# Calculated ionisation energy, mean nearest-neighbour distance, electron affinity and surface energy of films that contain nickel

We begin with a table of 17 films that contain nickel, giving the ionisation energy, mean nearest-neighbour distance, electron affinity and surface energy of each as calculated with PBEsol in the program VASP.

```json
[
  {"crystal": "TiNiSi(110)", "crystal structure": "half-Heusler", "film": "7.8 Å", "ionisation energy (eV)": 4.1, "mean nearest-neighbour distance (Å)": 2.315, "electron affinity (eV)": 4.017, "surface energy (J/m²)": 2.6},
  {"crystal": "HfNiSi(110)", "crystal structure": "half-Heusler", "film": "8.1 Å", "ionisation energy (eV)": 4.0, "mean nearest-neighbour distance (Å)": 2.383, "electron affinity (eV)": 3.945, "surface energy (J/m²)": 2.6},
  {"crystal": "Hf2NiPtSn2(11-20)", "crystal structure": "R3m", "film": "4.4 Å", "ionisation energy (eV)": 4.2, "mean nearest-neighbour distance (Å)": 2.517, "electron affinity (eV)": 3.955, "surface energy (J/m²)": 1.8},
  {"crystal": "LuNiP(110)", "crystal structure": "half-Heusler", "film": "8.2 Å", "ionisation energy (eV)": 3.2, "mean nearest-neighbour distance (Å)": 2.379, "electron affinity (eV)": 3.203, "surface energy (J/m²)": 1.7},
  {"crystal": "ScNiSb(110)", "crystal structure": "half-Heusler", "film": "8.5 Å", "ionisation energy (eV)": 3.9, "mean nearest-neighbour distance (Å)": 2.516, "electron affinity (eV)": 3.790, "surface energy (J/m²)": 1.6},
  {"crystal": "LuScNi2Sb2(11-20)", "crystal structure": "R3m", "film": "8.6 Å", "ionisation energy (eV)": 3.8, "mean nearest-neighbour distance (Å)": 2.544, "electron affinity (eV)": 3.727, "surface energy (J/m²)": 1.6},
  {"crystal": "LuNiSb(110)", "crystal structure": "half-Heusler", "film": "4.4 Å", "ionisation energy (eV)": 3.6, "mean nearest-neighbour distance (Å)": 2.510, "electron affinity (eV)": 3.409, "surface energy (J/m²)": 1.4},
  {"crystal": "Y2Ni2BiSb(11-20)", "crystal structure": "R3m", "film": "8.9 Å", "ionisation energy (eV)": 3.6, "mean nearest-neighbour distance (Å)": 2.622, "electron affinity (eV)": 3.483, "surface energy (J/m²)": 1.4},
  {"crystal": "CaZrNi2Sb2(11-20)", "crystal structure": "R3m", "film": "4.3 Å", "ionisation energy (eV)": 3.5, "mean nearest-neighbour distance (Å)": 2.485, "electron affinity (eV)": 3.160, "surface energy (J/m²)": 1.3},
  {"crystal": "MgTiNi2Bi2(11-20)", "crystal structure": "R3m", "film": "8.6 Å", "ionisation energy (eV)": 4.2, "mean nearest-neighbour distance (Å)": 2.505, "electron affinity (eV)": 4.088, "surface energy (J/m²)": 1.2},
  {"crystal": "La2ZnNiO6(11-20)", "crystal structure": "R-3", "film": "11.0 Å", "ionisation energy (eV)": 6.1, "mean nearest-neighbour distance (Å)": 1.974, "electron affinity (eV)": 5.584, "surface energy (J/m²)": 1.2},
  {"crystal": "SrNiO2(001)", "crystal structure": "Cmcm", "film": "7.4 Å", "ionisation energy (eV)": 3.4, "mean nearest-neighbour distance (Å)": 2.006, "electron affinity (eV)": 3.207, "surface energy (J/m²)": 1.0},
  {"crystal": "LaNiBi(110)", "crystal structure": "half-Heusler", "film": "9.4 Å", "ionisation energy (eV)": 3.4, "mean nearest-neighbour distance (Å)": 2.645, "electron affinity (eV)": 3.025, "surface energy (J/m²)": 1.0},
  {"crystal": "NaNiO2(100)", "crystal structure": "C2/m", "film": "5.0 Å", "ionisation energy (eV)": 6.5, "mean nearest-neighbour distance (Å)": 1.926, "electron affinity (eV)": 6.232, "surface energy (J/m²)": 0.8},
  {"crystal": "NiS2(110)", "crystal structure": "Pa-3", "film": "3.9 Å", "ionisation energy (eV)": 5.5, "mean nearest-neighbour distance (Å)": 2.103, "electron affinity (eV)": 5.316, "surface energy (J/m²)": 0.7},
  {"crystal": "NiTeSe(11-20)", "crystal structure": "P3m1", "film": "3.7 Å", "ionisation energy (eV)": 4.4, "mean nearest-neighbour distance (Å)": 2.342, "electron affinity (eV)": 4.323, "surface energy (J/m²)": 0.6},
  {"crystal": "Rb2NiF6(110)", "crystal structure": "Fm-3m", "film": "5.9 Å", "ionisation energy (eV)": 7.7, "mean nearest-neighbour distance (Å)": 2.022, "electron affinity (eV)": 5.911, "surface energy (J/m²)": 0.2}
]
```

- The ionisation energy and the electron affinity broadly rise together: the crystals with a higher ionisation energy are, for the most part, those with a larger electron affinity.
- Compare CaZrNi2Sb2(11-20) with SrNiO2(001): CaZrNi2Sb2(11-20) has the higher ionisation energy, 3.5 eV as against 3.4 eV, and yet its electron affinity (3.160 eV) is smaller than that of SrNiO2(001) (3.207 eV).
- Of all the crystals listed, NaNiO2(100) has the largest electron affinity (6.232 eV) and LaNiBi(110) the smallest (3.025 eV).
- Of the crystals listed, 3 contain oxygen. Their mean electron affinity is 5.008 eV, against 3.954 eV for the others.